Computed maximum atomic spin moment and maximum gap near the Fermi level of point defects in crystals that contain oxygen

Calculations with HSE06@PBE in GPAW gave the maximum atomic spin moment and maximum gap near the Fermi level shown here. The table contains 10 point defects in crystals that contain oxygen. These calculations start from structures relaxed with LDA.

```
crystal	crystal structure	defect	max. spin moment of an atom (μB)	max. gap near the Fermi level (eV)
SiO2	P4_12_12	F interstitial, cell of 25 atoms	0.177	6.231
SnO2	rutile	12.5% N, +3% biaxial strain in the (001) plane	0.312	2.704
Rb3TaO8	I-42m	F-doped, cell of 24 atoms	0.195	3.507
Si2CO6	C2	16.7% N	0.288	4.447
CaZrO3	P3m1	Zr vacancy, +2% biaxial strain in the (0001) plane, cell of 29 atoms	0.492	2.724
SiGeO4	Pc	B-doped, cell of 24 atoms	0.193	5.104
CaHf2O5	Cmcm	H-doped, cell of 32 atoms	0.119	5.121
MgSiO3	C2/m	N-doped, cell of 30 atoms	0.271	3.248
LiAsO3	R-3	As vacancy, cell of 39 atoms	0.398	2.817
LuAlO3	R32	16.7% P	0.281	1.817
```

As a rule, a larger maximum atomic spin moment comes with a smaller maximum gap near the Fermi level. The trend is clear but not strict. The As vacancy in LiAsO3 and LuAlO3 with 16.7% P form an exception. The maximum atomic spin moment of the As vacancy in LiAsO3 is 0.398 μB, against 0.281 μB for LuAlO3 with 16.7% P. The maximum gap near the Fermi level of the As vacancy in LiAsO3 is 2.817 eV, which is larger than the 1.817 eV of LuAlO3 with 16.7% P.

Si2CO6 with 16.7% N is a further exception. Its maximum atomic spin moment is larger than that of N-doped MgSiO3, at 0.288 μB against 0.271 μB. Its maximum gap near the Fermi level is nevertheless larger, at 4.447 eV against 3.248 eV. The largest maximum gap near the Fermi level in the table belongs to the F interstitial in SiO2, at 6.231 eV. The smallest belongs to LuAlO3 with 16.7% P, at 1.817 eV.